Below are mean nearest-neighbour distance, shear modulus, formation energy and bulk modulus of 8 crystals that contain manganese. All values were calculated with MACE-MPA-0 using MACE 0.3.16.

```
crystal            mean nearest-neighbour distance (Å)  shear modulus (GPa)  formation energy (eV/atom)  bulk modulus (GPa)
K2MnPI (Ima2)                                     2.87                  6.0                      -0.574               18.29
MnCrSe2 (Imm2)                                    2.67                 24.6                      -0.347               56.61
Mn2CoAgSb2 (R3m)                                  2.55                 25.7                       0.037               85.94
Mn3Ga2Co3 (R-3m)                                  2.48                 48.7                      -0.107              128.13
MnFePd9Pt (P3m1)                                  2.75                 62.7                      -0.131              160.73
MnFeNiPt (Pmm2)                                   2.57                 78.1                      -0.155              173.46
Mn2W (P6_3/mmc)                                   2.46                 90.3                      -0.145              227.08
MnFe2Pt9 (P4/mmm)                                 2.76                 94.0                      -0.264              240.41
```

The mean nearest-neighbour distance is largest for K2MnPI at 2.87 Å and smallest for Mn2W at 2.46 Å. A larger mean nearest-neighbour distance tends to go with a lower formation energy in this set. Compare Mn2CoAgSb2 with Mn2W: mean nearest-neighbour distance 2.55 Å and 2.46 Å, formation energy 0.037 eV/atom and -0.145 eV/atom. Here the larger mean nearest-neighbour distance comes with the higher formation energy.